For 15 crystals that contain gallium we computed the effective electron mass and effective hole mass at the WC level in Quantum ESPRESSO. The results are given in the following table. For the structures, we relied on a prior relaxation with PBEsol. The mean atomic mass needs no calculation of this kind, since the formula fixes it.

```
crystal          structure  electron mass (mₑ)  mean atomic mass (u)  hole mass (mₑ)
Ga2AsP               P-4m2               0.063                    61            0.14
GaInP2               P-4m2               0.077                    62            0.15
Al3Ga2InAs3P3           P1               0.103                    54            0.20
NaGa2AgSe4             I-4               0.114                    73            0.30
YGa4InN6              P3m1               0.137                    47            0.58
Al3GaSb4             I-42m               0.141                    80            0.14
NaGaSe2              I-42d               0.201                    63            0.45
ScGaO3                 R3m               0.277                    33            0.65
Al5GaN6               P3m1               0.288                    24            0.76
GaP            zinc blende               0.306                    50            0.20
GaBN2                 P3m1               0.376                    27            0.71
YGaN2                 R-3m               0.404                    47            0.67
MgScGaO4               R3m               0.409                    29            1.44
YGaO3                  R3c               0.453                    41            2.42
ScGaN2                R-3m               0.492                    36            0.64
```

The 3 crystals that contain oxygen have a mean effective hole mass of 1.50 mₑ, compared with 0.41 mₑ for the others. Crystals with a higher mean atomic mass tend to have a smaller effective hole mass, though not in every case. The trend does not hold for NaGa2AgSe4 and Ga2AsP. The mean atomic mass is 73 u for NaGa2AgSe4 and 61 u for Ga2AsP, while the effective hole mass is 0.30 mₑ for NaGa2AgSe4, which is larger than the 0.14 mₑ of Ga2AsP.